# Crystals of space group P-4m2, calculated longitudinal speed of sound, mean nearest-neighbour distance, elastic constant C11 and Young's modulus

Listed below are 14 crystals of space group P-4m2 with their longitudinal speed of sound, mean nearest-neighbour distance, elastic constant C11 and Young's modulus, as computed with PET-MAD-S 1.6 in UPET 0.3.1.

```json
[
  {"crystal": "GaInN2", "longitudinal speed of sound (km/s)": 6.3, "mean nearest-neighbour distance (Å)": 2.016, "C11 (GPa)": 290.9, "Young's modulus (GPa)": 199.7},
  {"crystal": "GaAlP2", "longitudinal speed of sound (km/s)": 6.7, "mean nearest-neighbour distance (Å)": 2.365, "C11 (GPa)": 153.2, "Young's modulus (GPa)": 120.3},
  {"crystal": "GaInP2", "longitudinal speed of sound (km/s)": 5.3, "mean nearest-neighbour distance (Å)": 2.425, "C11 (GPa)": 131.3, "Young's modulus (GPa)": 99.9},
  {"crystal": "AlInP2", "longitudinal speed of sound (km/s)": 5.7, "mean nearest-neighbour distance (Å)": 2.426, "C11 (GPa)": 129.6, "Young's modulus (GPa)": 94.5},
  {"crystal": "Ga2SbP", "longitudinal speed of sound (km/s)": 4.7, "mean nearest-neighbour distance (Å)": 2.468, "C11 (GPa)": 117.7, "Young's modulus (GPa)": 93.0},
  {"crystal": "MgZnSe2", "longitudinal speed of sound (km/s)": 4.5, "mean nearest-neighbour distance (Å)": 2.493, "C11 (GPa)": 90.8, "Young's modulus (GPa)": 59.6},
  {"crystal": "ZnCdSe2", "longitudinal speed of sound (km/s)": 3.9, "mean nearest-neighbour distance (Å)": 2.515, "C11 (GPa)": 86.8, "Young's modulus (GPa)": 56.7},
  {"crystal": "GaInAs2", "longitudinal speed of sound (km/s)": 4.3, "mean nearest-neighbour distance (Å)": 2.520, "C11 (GPa)": 105.9, "Young's modulus (GPa)": 80.7},
  {"crystal": "Ga3AgAs2Te2", "longitudinal speed of sound (km/s)": 3.9, "mean nearest-neighbour distance (Å)": 2.557, "C11 (GPa)": 93.7, "Young's modulus (GPa)": 64.1},
  {"crystal": "ReW7", "longitudinal speed of sound (km/s)": 4.7, "mean nearest-neighbour distance (Å)": 2.589, "C11 (GPa)": 475.1, "Young's modulus (GPa)": 325.1},
  {"crystal": "GaInBiAs", "longitudinal speed of sound (km/s)": 3.5, "mean nearest-neighbour distance (Å)": 2.634, "C11 (GPa)": 79.6, "Young's modulus (GPa)": 62.1},
  {"crystal": "CdPbAs2", "longitudinal speed of sound (km/s)": 3.4, "mean nearest-neighbour distance (Å)": 2.662, "C11 (GPa)": 78.3, "Young's modulus (GPa)": 49.6},
  {"crystal": "MgZnCd2Te4", "longitudinal speed of sound (km/s)": 3.4, "mean nearest-neighbour distance (Å)": 2.756, "C11 (GPa)": 63.8, "Young's modulus (GPa)": 40.5},
  {"crystal": "AlInBi2", "longitudinal speed of sound (km/s)": 3.2, "mean nearest-neighbour distance (Å)": 2.808, "C11 (GPa)": 73.6, "Young's modulus (GPa)": 54.0}
]
```

The longitudinal speed of sound is highest for GaAlP2, at 6.7 km/s, and lowest for AlInBi2, at 3.2 km/s. In general, the mean nearest-neighbour distance is smaller where the longitudinal speed of sound is higher. Contrary to this tendency, the mean nearest-neighbour distance of ReW7 (2.589 Å) is larger than that of ZnCdSe2 (2.515 Å), even though the longitudinal speed of sound of ReW7 (4.7 km/s) is higher than that of ZnCdSe2 (3.9 km/s). The 4 crystals in the table that contain phosphorus differ in mean longitudinal speed of sound from the others: 5.6 km/s compared with 4.1 km/s.